Computed longitudinal speed of sound, Poisson's ratio and Debye temperature for crystals of space group C2

Calculated with PET-OMat-S in UPET, the longitudinal speed of sound, Poisson's ratio and Debye temperature of 19 crystals of space group C2 are collected in the table below.

| crystal | longitudinal speed of sound (km/s) | Poisson's ratio | elastic Debye temperature (K) |
|---|---|---|---|
| HfTiSi3Ge | 6.0 | 0.218 | 474.8 |
| HfWSi2Ge2 | 5.3 | 0.241 | 411.3 |
| Ta3SiGe5 | 5.2 | 0.243 | 392.1 |
| Al3Ga3In2As8 | 4.7 | 0.260 | 304.9 |
| ScGa2InB4N8 | 8.5 | 0.277 | 755.5 |
| Cd2CuAg3I8 | 2.0 | 0.291 | 104.4 |
| CsRb3Ga4S8 | 2.7 | 0.298 | 151.8 |
| Na2HfWO6 | 4.2 | 0.311 | 303.6 |
| In2Cu2SeS3 | 4.4 | 0.328 | 260.5 |
| InTlCu2Se2S2 | 3.7 | 0.330 | 218.2 |
| CoCu2SnTe4 | 3.3 | 0.332 | 179.3 |
| AlIn3Ag4Te8 | 3.1 | 0.337 | 160.6 |
| Cd2HgTeSeS | 3.2 | 0.344 | 166.6 |
| In2CuAgSe2S2 | 3.9 | 0.347 | 214.3 |
| Fe5Ni3 | 5.3 | 0.348 | 377.5 |
| MgZn3C4N8 | 5.7 | 0.362 | 372.6 |
| HfAg2WO6 | 3.5 | 0.378 | 201.8 |
| Cu6TeSCl2 | 3.9 | 0.392 | 208.6 |
| AgAu2Pt3 | 3.5 | 0.401 | 188.2 |

- The longitudinal speed of sound ranges from 2.0 km/s for Cd2CuAg3I8 to 8.5 km/s for ScGa2InB4N8.
- In general, a higher longitudinal speed of sound goes with a higher Debye temperature in this table.
- An exception is MgZn3C4N8 against Ta3SiGe5: MgZn3C4N8 has the higher longitudinal speed of sound of the two (5.7 km/s against 5.2 km/s), yet its Debye temperature of 372.6 K is lower than that of Ta3SiGe5 (392.1 K).
- The 5 crystals that contain silver have a mean longitudinal speed of sound of 3.2 km/s, the others one of 4.7 km/s.